## Calculated distance to the site's neighbours and change in volume per atom of point defects in crystals that contain silicon

Below are the distance to the site's neighbours and change in volume per atom of 8 point defects in crystals that contain silicon, all calculated in MACE 0.3.16 at the MACE-MPA-0 level.

| crystal | crystal structure | defect | mean distance to neighbours (Å) | change in volume (%) |
|---|---|---|---|---|
| NbSiC2 | R3m | N-doped, cell of 28 atoms | 1.91 | −1.353 |
| SiGeO4 | P-42_1m | 3.12% N | 1.82 | 0.293 |
| Si3Ge4 | Imm2 | 8.33% As | 2.50 | 0.334 |
| W4Si7Ge | Pm | 7.14% In | 2.72 | 2.165 |
| Si2GeSnC2 | Imm2 | Sb-doped, cell of 30 atoms | 2.15 | 2.712 |
| Ge2SiN4 | spinel | Sb-doped, cell of 56 atoms | 2.07 | 2.822 |
| Mg4SiGeO8 | P3m1 | 12.5% Ag | 2.36 | 4.351 |
| SiO2 | P3_221 | Ga-doped, cell of 27 atoms | 1.83 | 5.379 |

The change in volume per atom is largest for Ga-doped SiO2, at 5.379 %, and smallest for N-doped NbSiC2, at −1.353 %. No clear link between change in volume per atom and distance to the site's neighbours appears in these values. The 3 crystals that contain oxygen have a mean change in volume per atom of 3.341 %, the others one of 1.336 %.